Maximum atomic spin moments across crystals that contain molybdenum

For 11 crystals that contain molybdenum I calculated the maximum atomic spin moments with LDA, using SIESTA 5.4.2, and collected the results in the table below. The crystal structures were relaxed beforehand with PBEsol, not with the method used for these values. The mean atomic mass isn't a calculated result. It follows directly from the chemical formula.

\begin{tabular}{lrr}
\hline
crystal & max. spin moment of an atom (μB) & mean atomic mass (u) \\
\hline
CoMoSi4 (Cmmm) & 0.003 & 45 \\
ZrHfTiMoO8 (P2) & 1.299 & 45 \\
VMoSe4 (Pc) & 1.331 & 77 \\
Ti4CrMoN6 (C2/m) & 1.857 & 35 \\
MnFeMo4B4 (P4/m) & 1.610 & 54 \\
MnMo (Cmmm) & 1.368 & 75 \\
CoMoSi (half-Heusler) & 0.000 & 61 \\
Fe2MoB4 (Immm) & 0.697 & 36 \\
GaMo4S8 (F-43m) & 0.019 & 55 \\
HfNbMo2O8 (P2) & 1.622 & 49 \\
V3MoSe8 (C2/m) & 1.145 & 73 \\
\hline
\end{tabular}

For these crystals, knowing the maximum atomic spin moment doesn't tell you much about the mean atomic mass. Of all the entries, CoMoSi has the smallest maximum atomic spin moment (0.000 μB), while Ti4CrMoN6 has the largest (1.857 μB).